Crystals of space group R3, calculated volume per atom and maximum zone-centre phonon frequency without LO shift

Each row gives volume per atom and maximum zone-centre phonon frequency without LO shift for one of 8 crystals of space group R3. The numbers were calculated with LDA, using CP2K.

| crystal | volume per atom (Å³) | max. phonon at Γ, no LO shift (cm⁻¹) |
|---|---|---|
| YBiI6 | 39.8 | 178 |
| Zn2SiGeSe6 | 21.1 | 369 |
| Si7Ge | 17.7 | 455 |
| Si7Sn | 18.9 | 475 |
| Ge7C | 17.6 | 567 |
| ScGaIn2O6 | 11.4 | 637 |
| Al3BiO6 | 9.8 | 748 |
| Si3Ge3N8 | 10.1 | 911 |

Where the volume per atom is larger, the maximum zone-centre phonon frequency without LO shift is usually lower. Si7Sn and Si7Ge go against this tendency. Si7Sn has the larger volume per atom (18.9 Å³ against 17.7 Å³), but its maximum zone-centre phonon frequency without LO shift is higher (475 cm⁻¹ against 455 cm⁻¹). The volume per atom ranges from 9.8 Å³ for Al3BiO6 to 39.8 Å³ for YBiI6.